# Calculated band gap and effective electron mass of crystals that contain barium

For 6 crystals that contain barium, the band gap and effective electron mass were calculated with PBE+U, using Quantum ESPRESSO 7.5. The values are given in the table below. The crystal structures had been relaxed with r2SCAN before these calculations.

<table>
<tr><th>crystal</th><th>structure</th><th>band gap (eV)</th><th>electron mass (mₑ)</th></tr>
<tr><td>BaSrCu4O4</td><td>I-4m2</td><td>2.252</td><td>0.56</td></tr>
<tr><td>Ba2HfTiO6</td><td>Fm-3m</td><td>2.634</td><td>0.69</td></tr>
<tr><td>Ba2ZrTiO6</td><td>Fm-3m</td><td>2.537</td><td>0.65</td></tr>
<tr><td>Ba2TiPbO6</td><td>Fm-3m</td><td>1.391</td><td>0.36</td></tr>
<tr><td>BaSc2TiO6</td><td>R32</td><td>2.175</td><td>1.08</td></tr>
<tr><td>Ba2TiSnO6</td><td>Fm-3m</td><td>2.752</td><td>0.46</td></tr>
</table>

The largest effective electron mass in the table is found for BaSc2TiO6 (1.08 mₑ), the smallest for Ba2TiPbO6 (0.36 mₑ). Within this table, the effective electron mass gives no clear indication of the band gap.